**Volume per atom, formation energy and density of crystals that contain germanium**

Table of volume per atom, formation energy and density, calculated with rSCAN in VASP 6.6.1, covering 12 crystals that contain germanium. Mean atomic mass comes straight from the formula, not from the calculations.

```
crystal,structure,volume per atom (Å³),mean atomic mass (u),formation energy (eV/atom),density (g/cm³)
Si5Ge3PbC3,P3m1,16.0,50,0.269,5.196
Ge3Sn2Pb7,P3m1,35.7,159,0.234,7.393
Si3GeSn4,Pmm2,27.6,79,0.141,4.754
Si4Ge7Sn5,P3m1,25.8,76,0.128,4.886
Mg2Ge3,C2/m,19.2,53,0.086,4.615
Si4Ge5Sn,I-4,22.7,59,0.040,4.351
GeSb2Te4,I-4m2,31.9,118,0.016,6.140
GeSb2Se4,I-4m2,26.1,90,-0.145,5.743
GeSb2S4,I-4m2,23.0,63,-0.150,4.588
Ru4Si3Ge,R3,13.4,70,-0.536,8.686
TiPtGe,half-Heusler,17.5,105,-0.958,9.958
Si2GeSnO8,P1,16.7,31,-2.330,3.118
```

Most crystals with a larger volume per atom have a higher mean atomic mass too, but the trend is not strict. Si4Ge7Sn5 goes against this: its volume per atom is larger than that of TiPtGe (25.8 Å³ against 17.5 Å³), yet its mean atomic mass of 76 u is lower than the 105 u of TiPtGe.